### Mean nearest-neighbour distance and density of states near the Fermi level calculated for crystals of space group C2/m

Calculations with PBE, run in SIESTA, gave the mean nearest-neighbour distance and density of states near the Fermi level of 8 crystals of space group C2/m, which are listed in the table.

| crystal | mean nearest-neighbour distance (Å) | DOS within 0.2 eV of the Fermi level (states/eV per atom) |
|---|---|---|
| Na | 3.708 | 0.45 |
| In2AuSn2 | 3.018 | 0.43 |
| Ga4Ge3 | 2.765 | 0.41 |
| Ti3Mo4 | 2.686 | 1.14 |
| Ga2Pd3Sb2 | 2.579 | 0.41 |
| Zr3MoC4 | 2.273 | 0.37 |
| TaNbN2 | 2.154 | 0.34 |
| TiO | 2.048 | 0.37 |

A larger mean nearest-neighbour distance tended to go with a higher density of states near the Fermi level in this set. In2AuSn2 did not follow this tendency. Its mean nearest-neighbour distance was larger than that of Ti3Mo4 (3.018 Å against 2.686 Å), yet its density of states near the Fermi level was lower, at 0.43 states/eV per atom against 1.14 states/eV per atom.